Below are the minimum direct gap, electron affinity and ionisation energy of 8 films that contain tellurium, all calculated in SIESTA at the PBE level. The geometries come from an earlier relaxation with PBEsol.

```
crystal            crystal structure    film  minimum direct gap (eV)  electron affinity (eV)  ionisation energy (eV)
Cd5Te4Se(010)                    R3m   4.5 Å                      2.3                   3.036                    5.31
Pb3Te2Se(001)                   Immm  13.4 Å                      0.6                   4.068                    4.48
HgTe(10-10)                 wurtzite   4.0 Å                      1.4                   3.657                    5.01
Zn5Te2S3(100)                     C2  17.8 Å                      1.3                   3.953                    5.22
CdHg2Te3(11-20)                 P3m1   6.9 Å                      1.3                   3.685                    4.98
MgZnHgTe3(11-20)                P3m1   4.5 Å                      2.4                   2.983                    5.40
MgCd3Te2S2(11-20)                R3m   4.3 Å                      2.5                   3.233                    5.77
GeTe(11-20)                      R3m  12.5 Å                      0.6                   3.931                    4.55
```

The 3 crystals that contain cadmium average 2.0 eV in minimum direct gap, the others 1.3 eV. The minimum direct gap mostly rises with the ionisation energy: a higher ionisation energy tends to come with a larger minimum direct gap. Zn5Te2S3(100) goes against this: its ionisation energy is higher than that of HgTe(10-10) (5.22 eV against 5.01 eV), yet its minimum direct gap is smaller (1.3 eV against 1.4 eV).